We calculated the density of states near the Fermi level and maximum atomic spin moment of 20 point defects in crystals that contain iron. The method was PBEsol, and the program was GPAW 26.7.0. The results fill the table below.

```
crystal,crystal structure,defect,DOS within 0.4 eV of the Fermi level (states/eV per atom),max. spin moment of an atom (μB)
Li2Fe2AsP,P4mm,"Co-doped, cell of 24 atoms",0.462,0.330
GaFe2Co3,P4/mmm,"Ga-on-Fe antisite, cell of 24 atoms",0.562,2.740
FeCo2B,Pnma,12.5% Mn,0.934,2.530
GaFe3,Cu3Au type,"Co-doped, cell of 32 atoms",0.721,2.249
Fe3Pt,Cu3Au type,16.7% Mn,1.236,2.796
FeGe,P2_13,"Ge-on-Fe antisite, cell of 32 atoms",0.752,1.080
Fe2PtRu,P4/mmm,"Au-doped, cell of 32 atoms",0.994,2.555
YHfFe4,F-43m,"Y vacancy, cell of 23 atoms",0.982,1.914
Fe3CoNi2,P3m1,25% Pt,0.912,2.722
GeFe2O4,spinel,"Al-doped, cell of 28 atoms",0.434,3.581
Fe2GeSn,P-6m2,11.1% Ga,0.780,1.603
FeCoB2,P2_1/m,12.5% Mn,0.690,1.508
Cr3AlFe3As,P-6m2,16.7% Mn,1.135,1.726
AlFe3Co2,P4/mmm,"Fe vacancy (8-fold site), cell of 23 atoms",0.826,2.693
FeCo,CsCl type,"Au-doped, cell of 32 atoms",0.842,2.673
Fe5Ni3Pt2,P4/mmm,20% Ru,0.977,2.694
Fe3N,P6_322,"C interstitial, cell of 25 atoms",0.951,2.007
CaTaFe4,F-43m,"Ca vacancy, cell of 23 atoms",0.903,1.924
Fe3Sn,P6_3/mmc,"Fe vacancy, cell of 23 atoms",0.792,2.251
Fe2Co3Ni3,P-4m2,16.7% Al,0.917,2.678
```

At the top for maximum atomic spin moment stands Al-doped GeFe2O4, with 3.581 μB. At the bottom stands Co-doped Li2Fe2AsP, with 0.330 μB. In this set, the density of states near the Fermi level does not track the maximum atomic spin moment. The two seem unrelated. The Ga-on-Fe antisite in GaFe2Co3 and Fe5Ni3Pt2 with 20% Ru nearly match in maximum atomic spin moment (2.740 μB and 2.694 μB). Their density of states near the Fermi level values, 0.562 states/eV per atom and 0.977 states/eV per atom, are far apart.